The table below lists the effective hole mass and band gap of 12 crystals that contain scandium, calculated with LDA in CP2K.

| crystal | hole mass (mₑ) | band gap (eV) |
|---|---|---|
| ScAlO3 (R3m) | 1.046 | 2.623 |
| ScAlB2N4 (Pm) | 1.697 | 1.920 |
| YScGaN3 (Cm) | 0.479 | 1.813 |
| ScAlN2 (Pca2_1) | 0.543 | 1.151 |
| YScIn2N4 (P3m1) | 1.046 | 0.827 |
| ScIn2BN4 (P3m1) | 0.709 | 0.824 |
| Sc2CdS4 (spinel) | 0.382 | 0.662 |
| ScAlGaN3 (I4mm) | 0.311 | 0.637 |
| Sc2Al2GaN5 (R-3m) | 0.629 | 0.527 |
| ScBi2SbTe6 (R3m) | 0.120 | 0.435 |
| Sc6AlInN8 (C2/m) | 0.345 | 0.431 |
| YScAl2N4 (R-3m) | 0.462 | 0.365 |

Among these crystals, the largest band gap belongs to ScAlO3, at 2.623 eV, and the smallest to YScAl2N4, at 0.365 eV. In general, a larger band gap goes with a larger effective hole mass in this table, though not in every case. For YScGaN3 and ScIn2BN4, the tendency is reversed. Although YScGaN3 has the larger band gap (1.813 eV against 0.824 eV), its effective hole mass of 0.479 mₑ is smaller than that of ScIn2BN4, 0.709 mₑ. A further exception is found for ScAlGaN3 and YScAl2N4: ScAlGaN3 has the larger band gap (0.637 eV against 0.365 eV), yet its effective hole mass is smaller, at 0.311 mₑ compared with 0.462 mₑ for YScAl2N4.